### Calculated minimum direct gaps for crystals of four elements

The following 10 crystals of four elements were calculated with LAK in VASP. The table gives their minimum direct gaps. Geometries come from a prior relaxation with PBEsol. The mean atomic mass is not a calculated result but follows directly from the formula.

| crystal | structure | minimum direct gap (eV) | mean atomic mass (u) |
|---|---|---|---|
| Ba2TiSnO6 | Fm-3m | 3.65 | 53.7 |
| Sr2HfTiO6 | Fm-3m | 3.22 | 49.8 |
| ZrTi2Pb3O9 | Cmmm | 2.73 | 63.5 |
| BaCaTi2O6 | P4/mmm | 2.68 | 36.9 |
| Rb4HfPtBr12 | P-3m1 | 1.88 | 93.0 |
| YSc2InN4 | P1 | 1.39 | 43.7 |
| YSc2AlN4 | P1 | 1.16 | 32.7 |
| La2TiFeS6 | Fm-3m | 0.87 | 57.4 |
| Ge4PbTe3Se2 | Cm | 0.49 | 103.8 |
| AlGa3P2N2 | Cmm2 | 0.37 | 40.8 |

The data give no clear connection between minimum direct gap and mean atomic mass.